Films with (100) faces that contain aluminium: surface energy and mean nearest-neighbour distance

For 9 films with (100) faces that contain aluminium, the surface energy and mean nearest-neighbour distance were calculated with EAM using LAMMPS, and the results are collected in the table below.

```
crystal       crystal structure    film  surface energy (J/m²)  mean nearest-neighbour distance (Å)
ZrAl3(100)               I4/mmm   6.0 Å                   1.03                               2.8912
TaAl3(100)               I4/mmm   3.9 Å                   1.14                               2.7832
Al4Ag(100)                 C2/m   4.1 Å                   1.13                               2.7770
TaAl2Ni(100)              I-4m2   7.6 Å                   1.31                               2.6723
Al2Cu(100)                 C2/m   4.0 Å                   1.41                               2.6340
Al2Ni(100)                 C2/m  19.2 Å                   1.26                               2.5411
Al6Co(100)                 C2/m  12.9 Å                   1.26                               2.4833
AlCu3(100)                 Pmmn   8.3 Å                   1.24                               2.4698
Al2CoNi(100)               P2_1  13.7 Å                   2.50                               2.3861
```

As a general tendency, rather than a rule, the crystals with a larger mean nearest-neighbour distance are those with a lower surface energy. TaAl2Ni(100) departs from this tendency: its mean nearest-neighbour distance is larger than that of AlCu3(100) (2.6723 Å against 2.4698 Å), yet its surface energy is higher (1.31 J/m² against 1.24 J/m²). Averaged over the 3 crystals that contain nickel, the surface energy is 1.69 J/m². For the others, the mean is 1.20 J/m².